# Crystals that contain gallium: calculated basal-plane phonon-limited hole mobility at 300 K, estimated Vickers hardness and basal-plane phonon-limited electron mobility at 300 K

Calculated with r2SCAN in VASP, the basal-plane phonon-limited hole mobility at 300 K, estimated Vickers hardness and basal-plane phonon-limited electron mobility at 300 K of 8 crystals that contain gallium are collected in the table below. Mobilities combine HSE06 bands (VASP) with GGA electron–phonon couplings (Quantum ESPRESSO). The mean atomic mass is not a calculated result. It follows directly from the formula.

| crystal | mean atomic mass (u) | basal-plane phonon-limited hole mobility at 300 K (cm²/(V s)) | estimated Vickers hardness (GPa) | basal-plane phonon-limited electron mobility at 300 K (cm²/(V s)) |
|---|---|---|---|---|
| Al2GaP3 (I-4m2) | 36.10 | 139.99 | 7.85 | 413 |
| Al2GaP3 (P3m1) | 36.10 | 158.06 | 8.14 | 433 |
| AlGa2P3 (I-4m2) | 43.23 | 182.41 | 8.23 | 301 |
| AlGa2P3 (P3m1) | 43.23 | 202.11 | 8.41 | 324 |
| Al2GaAs3 (I-4m2) | 58.08 | 244.75 | 6.97 | 400 |
| GaInP2 (P-4m2) | 61.62 | 252.21 | 6.59 | 2484 |
| Al2GaSb3 (I-4m2) | 81.49 | 596.72 | 5.01 | 4160 |
| AlGa2Sb3 (I-4m2) | 88.62 | 766.21 | 5.10 | 13454 |

By and large, estimated Vickers hardness decreases as basal-plane phonon-limited electron mobility at 300 K increases across these crystals. Compare Al2GaP3 (P3m1) with Al2GaAs3. The basal-plane phonon-limited electron mobility at 300 K of Al2GaP3 (P3m1) is higher (433 cm²/(V s) against 400 cm²/(V s)), yet its estimated Vickers hardness (8.14 GPa) is higher than that of Al2GaAs3 (6.97 GPa). Estimated Vickers hardness decreases at every step of the series Al2GaP3 (I-4m2) 7.85 GPa, Al2GaAs3 6.97 GPa, Al2GaSb3 5.01 GPa, where a single element moves down its group.